## Computed values: shear modulus, density and volume per atom of crystals that contain germanium

Below you will find 12 crystals that contain germanium. Their shear modulus, density and volume per atom were calculated with PBE, and VASP was the program used. Strictly speaking, the mean atomic mass is not a result of these calculations but a value that follows from the formula.

| crystal | structure | shear modulus (GPa) | density (g/cm³) | volume per atom (Å³) | mean atomic mass (u) |
|---|---|---|---|---|---|
| GeSn | zinc blende | 29 | 5.30 | 30.0 | 95.67 |
| ZrTaGe2 | Pmmm | 59 | 9.55 | 18.1 | 104.36 |
| CaMgGe | half-Heusler | 29 | 2.90 | 26.1 | 45.67 |
| Si5Ge2Sn | Pm | 52 | 3.67 | 22.9 | 50.55 |
| SiGeSn2O8 | Cmm2 | 110 | 6.05 | 10.7 | 38.84 |
| Mg2Zn2SiGeO8 | Imm2 | 84 | 4.74 | 10.2 | 29.15 |
| ZrHfTiGeO8 | P2 | 49 | 5.59 | 12.8 | 43.18 |
| ZrHfGe2O8 | I-4m2 | 85 | 6.21 | 12.1 | 45.25 |
| Ni3Ge | Cu3Au type | 86 | 9.01 | 11.5 | 62.18 |
| HfTiSiGe | Pmma | 33 | 8.01 | 16.9 | 81.77 |
| HfGe2SnO8 | C222 | 59 | 6.26 | 12.6 | 47.54 |
| Si2Ge3Sn | I-4m2 | 45 | 4.47 | 24.3 | 65.46 |

Next, compare volume per atom and shear modulus. In this table, a larger volume per atom usually goes along with a lower shear modulus. Exceptions do occur, such as ZrTaGe2 compared with ZrHfTiGeO8. With 18.1 Å³ against 12.8 Å³, ZrTaGe2 has the larger volume per atom, but its shear modulus (59 GPa) is higher than that of ZrHfTiGeO8 (49 GPa). The 5 crystals that contain oxygen have a mean shear modulus of 77 GPa. For the others, the mean is 48 GPa.